# Point defects in crystals that contain germanium: calculated outward shift of the neighbours, maximum shift of a host atom and defect formation energy

The following data cover 6 point defects in crystals that contain germanium. For each crystal they give the outward shift of the neighbours, maximum shift of a host atom and defect formation energy, calculated with PBEsol in GPAW 26.7.0.

```
crystal  crystal structure                                      defect  mean outward shift of neighbours (Å)  max. shift of a host atom (Å)  defect formation energy (eV)
SiGe                    Cm  Ge vacancy (site 3 of 4), cell of 31 atoms                                -0.626                           2.16                          2.86
Si2Ge3C               P3m1          Si-on-C antisite, cell of 24 atoms                                 0.275                           0.31                         -2.52
GeAsSe                   –         Se vacancy, sheet, cell of 23 atoms                                -0.237                           0.40                          1.31
Si2Ge                I-4m2                Ge vacancy, cell of 29 atoms                                -0.446                           0.55                          3.40
Si3Ge5                P3m1  Ge vacancy (site 5 of 5), cell of 31 atoms                                -0.258                           0.29                          3.03
GeSe                     –         Se vacancy, sheet, cell of 35 atoms                                -0.364                           0.60                          2.00
```

The defect formation energy ranges from -2.52 eV for the Si-on-C antisite in Si2Ge3C to 3.40 eV for the Ge vacancy in Si2Ge. Where the outward shift of the neighbours is larger, the defect formation energy is usually lower. One exception concerns the Ge vacancy in Si2Ge and the Ge vacancy in SiGe. Of the two, the Ge vacancy in Si2Ge has the larger outward shift of the neighbours, at -0.446 Å compared with -0.626 Å. Its defect formation energy of 3.40 eV is nevertheless higher than the 2.86 eV found for the Ge vacancy in SiGe.